Here we give the heat capacity at 300 K and volume per atom of 12 crystals of space group Cmcm. The values come from PET-OMAD-S calculations in UPET 0.3.1.

| crystal | isobaric heat capacity at 300 K (J/(K·mol of atoms)) | volume per atom (Å³) |
|---|---|---|
| BaPd | 25.2 | 29.143 |
| CaGa | 24.9 | 25.013 |
| YGa | 24.6 | 23.127 |
| HfNi | 24.2 | 15.752 |
| Al2Cu | 24.1 | 14.145 |
| ZrSi2 | 22.1 | 16.303 |
| SrCaZnN2 | 21.8 | 17.145 |
| TiSi2 | 21.5 | 13.915 |
| TiSi | 21.3 | 14.527 |
| VInO4 | 18.6 | 13.618 |
| VGaO4 | 18.4 | 11.499 |
| VAlO4 | 17.2 | 10.780 |

BaPd has the highest heat capacity at 300 K in the table, 25.2 J/(K·mol of atoms). VAlO4 has the lowest, 17.2 J/(K·mol of atoms). As a rule, the heat capacity at 300 K is higher where the volume per atom is larger. The rule does not always hold. HfNi and SrCaZnN2 are a counterexample. With 17.145 Å³ against 15.752 Å³, SrCaZnN2 has the larger volume per atom. But its heat capacity at 300 K is lower: 21.8 J/(K·mol of atoms), against 24.2 J/(K·mol of atoms) for HfNi.